None of the values below were measured. The formation energy, density of states near the Fermi level, volume per atom and density of these 12 crystals of space group P-6m2 that contain nitrogen were calculated with LDA in VASP.

\begin{tabular}{lrrrr}
\hline
crystal & formation energy (eV/atom) & DOS within 0.2 eV of the Fermi level (states/eV per atom) & volume per atom (Å³) & density (g/cm³) \\
\hline
Zr3HfN4 & -2.155 & 0.28 & 11.480 & 9.19 \\
NbCu2BrN2 & -0.394 & 0.71 & 12.502 & 7.26 \\
TiTa3N4 & -1.514 & 0.46 & 10.241 & 13.11 \\
TiMoN2 & -1.385 & 0.57 & 9.357 & 7.62 \\
TaMoN2 & -0.972 & 0.50 & 10.036 & 12.61 \\
VCu2BrN2 & -0.273 & 0.86 & 11.448 & 6.91 \\
Zr3MoN4 & -1.690 & 0.55 & 11.056 & 7.99 \\
HfMo3N4 & -0.947 & 0.51 & 10.020 & 10.82 \\
TaCu2BrN2 & -0.380 & 0.72 & 12.535 & 9.18 \\
Zr2Nb3N5 & -1.647 & 0.36 & 10.984 & 8.03 \\
Hf2Nb3N5 & -1.665 & 0.34 & 10.818 & 10.83 \\
ZrTiN2 & -2.053 & 0.26 & 10.370 & 6.69 \\
\hline
\end{tabular}

Where the density of states near the Fermi level is higher, the formation energy is mostly higher too. Not every pair fits. With a density of states near the Fermi level of 0.55 states/eV per atom, Zr3MoN4 is ahead of TiTa3N4 at 0.46 states/eV per atom, but its formation energy of -1.690 eV/atom is lower than the -1.514 eV/atom of TiTa3N4. TiMoN2 and HfMo3N4 break the pattern too: TiMoN2 has the higher density of states near the Fermi level of the two (0.57 states/eV per atom against 0.51 states/eV per atom), yet its formation energy of -1.385 eV/atom is lower than the -0.947 eV/atom of HfMo3N4. The formation energy follows no single direction along VCu2BrN2 -0.273 eV/atom, NbCu2BrN2 -0.394 eV/atom, TaCu2BrN2 -0.380 eV/atom, even though just one element moves down its group.